For 8 crystals of space group Pc we computed the density, mean nearest-neighbour distance and maximum atomic spin moment with PBE in VASP, and the results are collected in the table. The mean atomic mass is not a calculated property here. It is taken straight from the composition given by the formula.

\begin{tabular}{lrrrr}
\hline
crystal & density (g/cm³) & mean atomic mass (u) & mean nearest-neighbour distance (Å) & max. spin moment of an atom (μB) \\
\hline
TiVO4 & 4.315 & 27 & 1.85 & 0.96 \\
HfVO4 & 7.551 & 49 & 1.91 & 0.99 \\
VWO4 & 8.088 & 50 & 2.00 & 1.62 \\
HfVS4 & 5.242 & 60 & 2.41 & 1.17 \\
MnFeCoNi2 & 8.244 & 57 & 2.48 & 3.12 \\
CeYZn2Cu2P4 & 5.541 & 61 & 2.48 & 0.76 \\
FeCo2Ni2Ru & 9.380 & 65 & 2.50 & 2.38 \\
CoNi2Cu4Ir & 10.776 & 78 & 2.52 & 1.53 \\
\hline
\end{tabular}

The maximum atomic spin moment spans the range from 0.76 μB for CeYZn2Cu2P4 to 3.12 μB for MnFeCoNi2. The density and the maximum atomic spin moment broadly move together here. Where the density is higher, the maximum atomic spin moment is mostly larger too. An example that breaks the trend is CoNi2Cu4Ir, which has a higher density than MnFeCoNi2 (10.776 g/cm³ and 8.244 g/cm³) but a maximum atomic spin moment that is smaller (1.53 μB and 3.12 μB).